For 7 crystals of space group P6_3/mmc, we calculated the shear modulus and density with LDA as implemented in Quantum ESPRESSO 7.5.

```
crystal  shear modulus (GPa)  density (g/cm³)
NaF                    14.02              2.5
Al                     30.11              2.8
InCuO2                 39.02              6.7
ScInO3                 64.66              5.6
ScN                    74.14              3.8
GaInO3                 80.79              6.9
AlInO3                 96.18              6.0
```

Of all crystals listed, GaInO3 has the highest density (6.9 g/cm³), while NaF has the lowest density (2.5 g/cm³). On the whole, the shear modulus and the density rise together, with a higher shear modulus mostly matching a higher density.

The tendency does not hold for ScN and InCuO2. Although ScN has a higher shear modulus, 74.14 GPa compared with 39.02 GPa, its density of 3.8 g/cm³ is lower than the 6.7 g/cm³ of InCuO2. Separating the 4 crystals that contain indium from the rest gives mean density values of 6.3 g/cm³ and 3.0 g/cm³, respectively.